## Crystals of space group I-42d that contain selenium, lattice parameter c and volume per atom

Below are lattice parameter c and volume per atom of 11 crystals of space group I-42d that contain selenium, calculated with PET-OMat-S+D3(BJ) using UPET 0.3.1. The mean atomic mass is not a computed result, it follows from the formula.

| crystal | mean atomic mass (u) | c (Å) | volume per atom (Å³) |
|---|---|---|---|
| Hg2TeSe | 152 | 12.73 | 32.26 |
| Mg2TeSe | 64 | 12.29 | 29.21 |
| InAgSe2 | 95 | 11.81 | 27.78 |
| LiInSe2 | 70 | 11.68 | 25.57 |
| TlCuSe2 | 106 | 11.72 | 25.42 |
| SiSe2 | 62 | 9.13 | 25.23 |
| InCuSe2 | 84 | 11.64 | 24.34 |
| LiAlSe2 | 48 | 10.76 | 22.48 |
| GaCuSe2 | 73 | 11.07 | 21.71 |
| AlCuSe2 | 62 | 10.98 | 21.30 |
| CuBSe2 | 58 | 9.55 | 16.60 |

Crystals with a larger lattice parameter c mostly have a larger volume per atom too. Compare GaCuSe2 and SiSe2: the lattice parameter c of GaCuSe2 is larger (11.07 Å against 9.13 Å), while its volume per atom is smaller (21.71 Å³ against 25.23 Å³). Hg2TeSe tops the table in lattice parameter c with 12.73 Å, while SiSe2 sits at the bottom with 9.13 Å. Down the group, the lattice parameter c goes up step by step (AlCuSe2 10.98 Å, GaCuSe2 11.07 Å, InCuSe2 11.64 Å, TlCuSe2 11.72 Å).